### Crystals that contain oxygen: band gaps

Below are 11 crystals that contain oxygen. The columns give their band gaps. These values come from HSE06@PBE calculations in GPAW 26.7.0. Before these calculations, the structures had been relaxed with PBEsol. Unlike the other values, the mean atomic mass is not computed. It comes from the formula alone. Not all of these crystals are known to be makeable. Calculations like these cannot decide that. Some exist only on paper.

| crystal | band gap (eV) | mean atomic mass (u) |
|---|---|---|
| HfAl2PbO6 (I-42m) | 3.71 | 53.6 |
| CaSO4 (Cmcm) | 8.11 | 22.7 |
| NbGaPb2O6 (P4/mmm) | 2.71 | 67.3 |
| BaZr2PbO6 (I4mm) | 5.03 | 62.3 |
| YNbO4 (I-4m2) | 3.84 | 41.0 |
| Ba2ZrHfAg4O8 (P-1) | 3.33 | 69.0 |
| Na2TlAgO2 (I4mm) | 0.96 | 65.0 |
| SiPbO4 (I-4) | 3.42 | 49.9 |
| Zr3HfO8 (P-4m2) | 6.17 | 48.3 |
| Mg2Zn2OF6 (Pmmn) | 5.96 | 28.1 |
| Zr2SiGeO8 (Pm) | 4.29 | 34.3 |

The band gap mostly falls as the mean atomic mass grows. A few crystals may break this pattern. BaZr2PbO6 and YNbO4 go against this tendency. BaZr2PbO6 has the higher mean atomic mass, 62.3 u against 41.0 u. Yet its band gap is larger, 5.03 eV against 3.84 eV. Ba2ZrHfAg4O8 and Na2TlAgO2 likewise go against the tendency. The mean atomic mass of Ba2ZrHfAg4O8 (69.0 u) is higher than that of Na2TlAgO2 (65.0 u). Even so, the band gap of Ba2ZrHfAg4O8 (3.33 eV) is larger than that of Na2TlAgO2 (0.96 eV). Of all crystals here, CaSO4 has the largest band gap. Its value is 8.11 eV. The smallest band gap is that of Na2TlAgO2, at 0.96 eV.